Results for elemental crystals: density and volume per atom

The table lists the density and volume per atom of 19 elemental crystals, calculated with PBEsol+D4 in the unnamed plane-wave code.

```
crystal        density (g/cm³)  volume per atom (Å³)
C (diamond)                3.6                  5.57
C (P6_3/mmc)               3.6                  5.58
Co (hcp)                   9.6                 10.21
Ni (fcc)                   9.5                 10.21
Cu (hcp)                   9.5                 11.05
Ru (hcp)                  12.7                 13.19
Rh (fcc)                  12.9                 13.26
Os (hcp)                  23.0                 13.76
Re (hcp)                  21.5                 14.40
Pt (fcc)                  21.9                 14.82
Al (fcc)                   2.8                 15.84
Ti (bcc)                   4.9                 16.35
Ti (hcp)                   4.8                 16.56
Nb (bcc)                   8.9                 17.43
Hf (hcp)                  13.8                 21.40
Mg (hcp)                   1.7                 23.23
Sn (I4_1/amd)              7.5                 26.21
Sb (R-3m)                  7.0                 28.90
Pb (fcc)                  11.8                 29.16
```

Of all entries, Os reaches the highest density (23.0 g/cm³), while Mg shows the lowest (1.7 g/cm³). Sorting by volume per atom leaves the density without a recognizable pattern. To obtain the density in g/cm³, the report divides the mean atomic mass in u by the volume per atom in Å³ and multiplies the result by 1.6605.